Formation energy, volume per atom and density for a set of crystals that contain silicon

For this part of the work we calculated the formation energy, volume per atom and density of 10 crystals that contain silicon, using PBE as implemented in GPAW, and the results are collected in the table below. Unlike the other columns, the mean atomic mass was not calculated but taken from the formula of each crystal.

| crystal | structure | formation energy (eV/atom) | volume per atom (Å³) | mean atomic mass (u) | density (g/cm³) |
|---|---|---|---|---|---|
| SiO2 | I4_1/amd | −2.48 | 8.9 | 20.0 | 3.7 |
| Sr2TiSi2O8 | P4bm | −2.94 | 14.2 | 31.3 | 3.7 |
| Mg4SiSn3N8 | P3m1 | −0.36 | 13.5 | 37.1 | 4.6 |
| Ti3MoSi4 | Pm | −0.63 | 14.7 | 44.0 | 5.0 |
| Si5Sn2C | Pm | 0.33 | 20.7 | 48.7 | 3.9 |
| HfTiSi4 | Amm2 | −0.55 | 15.5 | 56.4 | 6.1 |
| Mg3In3SiGe | P1 | 0.03 | 23.4 | 64.8 | 4.6 |
| NiPdSiGe | Pmm2 | −0.32 | 14.0 | 66.5 | 7.9 |
| Si3Ge4Pb | Amm2 | 0.15 | 24.5 | 72.7 | 4.9 |
| PdPtSi2 | Pmn2_1 | −0.59 | 15.3 | 89.4 | 9.7 |

There is a general tendency for the density to be higher where the mean atomic mass is higher, even if not every crystal follows it. Against this trend, Mg3In3SiGe combines a higher mean atomic mass than Ti3MoSi4 (64.8 u versus 44.0 u) with a density that is lower (4.6 g/cm³ versus 5.0 g/cm³). Density is the mean atomic mass divided by the volume per atom, so Mg3In3SiGe can have heavier atoms than Ti3MoSi4 and still be less dense if they occupy enough space. This is the case here, with a volume per atom of 23.4 Å³ for Mg3In3SiGe compared with 14.7 Å³ for Ti3MoSi4.

Since PBE typically overestimates volumes slightly, the densities it gives are slightly lower than measured.